This screening covers 11 point defects in crystals that contain oxygen. For each crystal, the substitution energy, gap between filled and empty levels and distance to the site's neighbours were computed at the SOGGA level using VASP 6.6.1.

```
crystal    crystal structure                      defect  substitution energy (eV)  gap between filled and empty levels (eV)  mean distance to neighbours (Å)
Bi2SeO2               I4/mmm  Ta-doped, cell of 25 atoms                      −1.4                                      0.76                            1.944
CuScO2              P6_3/mmc  Hf-doped, cell of 32 atoms                       1.5                                      0.00                            2.085
GeO2                P4_2/mnm  Pb-doped, cell of 24 atoms                       3.9                                      0.95                            2.091
Cu2GeO4             I4_1/amd  Si-doped, cell of 28 atoms                      −3.0                                      0.00                            1.656
ZrO2                  P2_1/c  Pt-doped, cell of 24 atoms                       9.9                                      2.16                            2.153
HfSiO4              I4_1/amd  Pd-doped, cell of 48 atoms                      12.7                                      0.83                            2.222
CaV2O6                  C2/m   S-doped, cell of 54 atoms                       2.8                                      2.05                            2.059
MgMoO4                  P2/c   V-doped, cell of 24 atoms                       1.2                                      0.00                            1.785
Zn4GeSnO8              F-43m  Al-doped, cell of 28 atoms                      −3.0                                      0.00                            1.944
MgO2                    Pa-3  Br-doped, cell of 48 atoms                       3.6                                      1.07                            2.186
SrTiO3                I4/mcm  As-doped, cell of 40 atoms                       6.3                                      0.00                            1.853
```

Sorting by distance to the site's neighbours roughly sorts the crystals by gap between filled and empty levels as well. Where the distance to the site's neighbours is larger, the gap between filled and empty levels is usually larger. Pd-doped HfSiO4 and S-doped CaV2O6 run against this trend. Pd-doped HfSiO4 has the larger distance to the site's neighbours (2.222 Å against 2.059 Å). Yet its gap between filled and empty levels is smaller, at 0.83 eV against 2.05 eV. Compare Hf-doped CuScO2 and Pb-doped GeO2. Their distances to the site's neighbours are 2.085 Å and 2.091 Å, nearly equal. Their gaps between filled and empty levels are 0.00 eV and 0.95 eV, clearly different. Of all crystals listed, Pd-doped HfSiO4 has the largest distance to the site's neighbours (2.222 Å). Si-doped Cu2GeO4 has the smallest distance to the site's neighbours (1.656 Å). Each defect is neutral. The energies are computed with the pure elements as the source and sink of exchanged atoms.